Using Quantum ESPRESSO 7.5 at the PBEsol level, we calculated the defect formation energy, density of states near the Fermi level and maximum shift of a host atom of 8 point defects in crystals that contain nitrogen. The results are tabulated below.

```
crystal    crystal structure                                               defect  defect formation energy (eV)  DOS within 0.4 eV of the Fermi level (states/eV per atom)  max. shift of a host atom (Å)
WN                 NiAs type                          W vacancy, cell of 35 atoms                          -0.7                                                        0.4                            0.2
Ti3InN4                Pm-3m  N vacancy (next to 2 In and 4 Ti), cell of 31 atoms                           1.2                                                        0.5                            0.5
ZrN                rock salt                     H interstitial, cell of 33 atoms                           1.3                                                        0.3                            0.1
Ga2PN                   P3m1                   Ga-on-P antisite, cell of 36 atoms                           1.8                                                        0.1                            0.2
Al2InPN2                P3m1                          P vacancy, cell of 23 atoms                           2.0                                                        0.1                            0.2
Zr2Hf2C3N               R-3m                     N interstitial, cell of 33 atoms                           2.3                                                        0.2                            0.2
ZrTaNb2N4              P-6m2                         Zr vacancy, cell of 31 atoms                           2.4                                                        0.3                            0.0
TaNbN                   P3m1                         Nb vacancy, cell of 26 atoms                           3.0                                                        0.4                            0.0
```

Of the crystals listed, the Nb vacancy in TaNbN has the highest defect formation energy (3.0 eV) and the W vacancy in WN the lowest (-0.7 eV). As a rule, though not in every case, the maximum shift of a host atom is smaller where the defect formation energy is higher. For the N interstitial in Zr2Hf2C3N and the H interstitial in ZrN the pattern is reversed: the N interstitial in Zr2Hf2C3N has the higher defect formation energy (2.3 eV vs 1.3 eV) but the larger maximum shift of a host atom (0.2 Å vs 0.1 Å).